The table below lists the Poisson's ratio, bulk modulus and lattice parameter a of 6 crystals of space group Pc that contain nitrogen, as calculated with SevenNet-0 in SevenNet.

```
crystal    Poisson's ratio  bulk modulus (GPa)   a (Å)
Mg2SiSnN4           0.2811                 142  5.3042
TaNbN2              0.3034                 324  4.1509
Cd2SiGeN4           0.3064                 155  5.3927
HfCd2SiN4           0.3334                 131  5.5929
Mg2SiGeN4           0.2764                 158  5.1329
Zn2SiGeN4           0.2785                 177  5.1484
```

Among all entries, the Poisson's ratio is highest for HfCd2SiN4, with 0.3334, and lowest for Mg2SiGeN4, with 0.2764. On the whole, lattice parameter a and Poisson's ratio move in the same direction across the table, although individual crystals depart from this. The comparison of Zn2SiGeN4 with TaNbN2 runs against this tendency. Although the lattice parameter a of Zn2SiGeN4 is larger, at 5.1484 Å compared with 4.1509 Å, its Poisson's ratio of 0.2785 is lower than the 0.3034 of TaNbN2. Taking separately the 3 crystals that contain germanium, one obtains a mean Poisson's ratio of 0.2871. The other crystals give a mean of 0.3060.